Using VASP with MS2, I calculated the degree of spin polarisation near the Fermi level and maximum atomic spin moment of 10 crystals that contain cobalt, as listed below. I used structures that had been relaxed beforehand with r2SCAN.

```
crystal            degree of spin polarisation (%)  max. spin moment of an atom (μB)
Ba2CoMoO6 (Fm-3m)                              100                               2.7
CoCu4 (R-3m)                                    25                               1.9
Co4NiGe (P-6m2)                                 49                               1.8
Ti2FeCoSb2 (R3m)                                96                               1.4
CoPdGe (P4/nmm)                                 48                               1.0
TiCoGe (P-62m)                                   6                               0.9
CoAu3Sn4 (P2/m)                                 11                               0.8
CoSi (Pmmn)                                      9                               0.7
SrCo2As2 (I4/mmm)                               22                               0.7
BaCo2As2 (I4/mmm)                               24                               0.5
```

- Of all the crystals in the table, Ba2CoMoO6 came out with the highest degree of spin polarisation near the Fermi level, 100 %, while TiCoGe came out with the lowest degree of spin polarisation near the Fermi level, 6 %.
- There was a general tendency for a larger maximum atomic spin moment to go with a higher degree of spin polarisation near the Fermi level.
- TiCoGe and BaCo2As2 did not fit this. The maximum atomic spin moment of TiCoGe was larger (0.9 μB against 0.5 μB), but its degree of spin polarisation near the Fermi level was lower, 6 % against 24 %.